All values in the table are calculated results: the Young's modulus and density of 9 crystals of two elements, obtained with rev-vdW-DF2 in VASP 6.6.1.

| crystal | Young's modulus (GPa) | density (g/cm³) |
|---|---|---|
| PtRu3 (Cu3Au type) | 487.4 | 14.837 |
| HgO (P3_221) | 38.3 | 10.806 |
| HgSe (Pnma) | 23.4 | 8.541 |
| TiZn3 (Cu3Au type) | 117.5 | 6.851 |
| TiTe2 (P6_3/mmc) | 36.3 | 6.115 |
| SnO (Pmn2_1) | 32.5 | 5.876 |
| MoS2 (P6_3/mmc) | 98.6 | 4.966 |
| SO2 (Aea2) | 13.9 | 2.053 |
| HS (P4_12_12) | 15.3 | 1.759 |

Most of the time, the crystals whose Young's modulus is higher are also the ones whose density is higher. This does not hold for MoS2 and HgSe, though: the Young's modulus of MoS2 is higher (98.6 GPa compared with 23.4 GPa), yet its density is lower than that of HgSe (4.966 g/cm³ compared with 8.541 g/cm³). Looking at the Young's modulus, the two ends are PtRu3 (487.4 GPa) and SO2 (13.9 GPa).